**Computed values of distance to the site's neighbours and substitution energy for aluminium-doped crystals**

The table lists the distance to the site's neighbours and substitution energy of 10 aluminium-doped crystals, as calculated with r2SCAN in the unnamed plane-wave code.

```
crystal	crystal structure	defect	mean distance to neighbours (Å)	substitution energy (eV)
Ti2GaN	P6_3/mmc	Al-doped, cell of 32 atoms	2.891	0.178
NbSiAs	P4/nmm	Al-doped, cell of 24 atoms	2.828	0.887
Hf2Ge	I4/mcm	Al-doped, cell of 24 atoms	2.795	0.979
Zn5CdTe5S	P3m1	Al-doped, cell of 48 atoms	2.666	0.896
ThRhSi3	I4mm	Al-doped, cell of 25 atoms	2.528	-0.250
ThRh2Si2	I4/mmm	Al-doped, cell of 25 atoms	2.480	0.423
MgGa3Ni4	R-3m	Al-doped, cell of 32 atoms	2.467	-0.567
MgGeP2	Pna2_1	Al-doped, cell of 32 atoms	2.357	-0.153
MgZnO2	P3m1	Al-doped, cell of 32 atoms	1.798	-2.272
Y2CN2O2	P6_3/mmc	Al-doped, cell of 42 atoms	1.695	3.784
```

The distance to the site's neighbours and the substitution energy show no clear relation in this table. Of all crystals listed, Al-doped Ti2GaN has the largest distance to the site's neighbours (2.891 Å), while Al-doped Y2CN2O2 has the smallest (1.695 Å).

Only neutral defects are treated here, and the energies assume that atoms are exchanged with the pure elements.